Results for crystals that contain aluminium: mean nearest-neighbour distance, estimated Vickers hardness and Debye temperature

In the table I have put together the mean nearest-neighbour distance, estimated Vickers hardness and Debye temperature of 7 crystals that contain aluminium. I calculated every value myself in the unnamed code at the r2SCAN level. Whether all of these crystals can be made is not something calculations of this kind can show, and some are known only on paper.

| crystal | mean nearest-neighbour distance (Å) | estimated Vickers hardness (GPa) | elastic Debye temperature (K) |
|---|---|---|---|
| Al5AsN4 (I-4) | 1.954 | 15 | 747 |
| AlGaPN (P222_1) | 2.068 | 11 | 583 |
| AlGaBAs3 (P3m1) | 2.268 | 8 | 421 |
| AlGaIn2As2P2 (Fmm2) | 2.457 | 6 | 333 |
| Al5Sb4As (I-4) | 2.575 | 5 | 315 |
| AlGa2In3As6 (C222) | 2.515 | 5 | 296 |
| Al2GaInB2Sb6 (C2) | 2.527 | 5 | 294 |

At the top of the range for Debye temperature is Al5AsN4 with 747 K, and at the bottom is Al2GaInB2Sb6 with 294 K. When I compared the Debye temperature with the estimated Vickers hardness, a higher Debye temperature was most of the time linked to a higher estimated Vickers hardness. For the 3 crystals that contain indium, I got a mean Debye temperature of 308 K, compared with 516 K for all other crystals in the table.